For 8 crystals that contain tellurium we calculated the minimum direct gaps with HSE03 in VASP, and the results are in the table below. These calculations start from structures that had already been relaxed with r2SCAN+D3(BJ). The mean atomic mass in the table comes straight from the formula, not from the calculations.

```
crystal            minimum direct gap (eV)  mean atomic mass (u)
BiSbTe3 (R3m)                        0.462                 142.7
ScSbTe2Se (R3m)                      1.269                 100.2
W2Mo2TeSe7 (Pm)                      1.432                 103.3
Mo2TeSe3 (Imm2)                      1.091                  92.7
W2TeS3 (Pmc2_1)                      1.679                  98.6
Bi3SbTe6 (R3m)                       0.554                 151.4
BiSb3Te3Se3 (R3m)                    0.197                 119.4
Bi4Te3S3 (R3m)                       0.624                 131.5
```

On the whole, the minimum direct gap and the mean atomic mass move in opposite directions: a larger minimum direct gap tends to come with a lower mean atomic mass. W2Mo2TeSe7 and Mo2TeSe3 go the other way. Although the minimum direct gap of W2Mo2TeSe7 (1.432 eV) is larger than that of Mo2TeSe3 (1.091 eV), the mean atomic mass of W2Mo2TeSe7 (103.3 u) is higher than that of Mo2TeSe3 (92.7 u). In terms of minimum direct gap, BiSb3Te3Se3 sits at the low end with 0.197 eV and W2TeS3 at the high end with 1.679 eV. Averaged over the 4 crystals that contain bismuth, the minimum direct gap is 0.459 eV. For the rest it is 1.368 eV.